This file covers 12 crystals of three elements. Their mean nearest-neighbour distance, density and formation energy are results of calculations with r2SCAN in VASP, not measured values. Mean atomic masses are derived from the formulas and do not depend on the calculations.

| crystal | mean nearest-neighbour distance (Å) | density (g/cm³) | mean atomic mass (u) | formation energy (eV/atom) |
|---|---|---|---|---|
| Mg5Se2S3 (I-4m2) | 2.49 | 2.604 | 38 | -1.5746 |
| K5Sr2Bi3 (I4/mmm) | 3.60 | 3.777 | 100 | -0.7125 |
| Cd2PCl (P3m1) | 2.54 | 4.298 | 73 | -0.4819 |
| ZnSnN2 (Ima2) | 1.97 | 5.202 | 53 | 0.3215 |
| Hg2TeS (P-4m2) | 2.67 | 7.585 | 140 | -0.1627 |
| TaNbO4 (P2_1/c) | 2.01 | 7.935 | 56 | -2.8265 |
| Al4RuOs (P2_1/c) | 2.57 | 7.958 | 67 | -0.6055 |
| VW3Si8 (Immm) | 2.57 | 8.656 | 69 | -0.3324 |
| VWB4 (Pmma) | 1.93 | 9.265 | 46 | -0.3952 |
| VWC2 (P-6m2) | 2.04 | 9.459 | 65 | -0.2351 |
| Co3PtGe4 (Pm) | 2.35 | 10.000 | 83 | -0.2027 |
| CuAu2Sn3 (P-6m2) | 2.72 | 10.468 | 136 | -0.0977 |

The mean nearest-neighbour distance ranges from 1.93 Å for VWB4 to 3.60 Å for K5Sr2Bi3. The mean nearest-neighbour distance and the mean atomic mass broadly increase together: where the mean nearest-neighbour distance is larger, the mean atomic mass is usually higher. One case that departs from this is Mg5Se2S3, whose mean nearest-neighbour distance of 2.49 Å exceeds the 2.01 Å of TaNbO4, while its mean atomic mass of 38 u is lower than the 56 u of TaNbO4.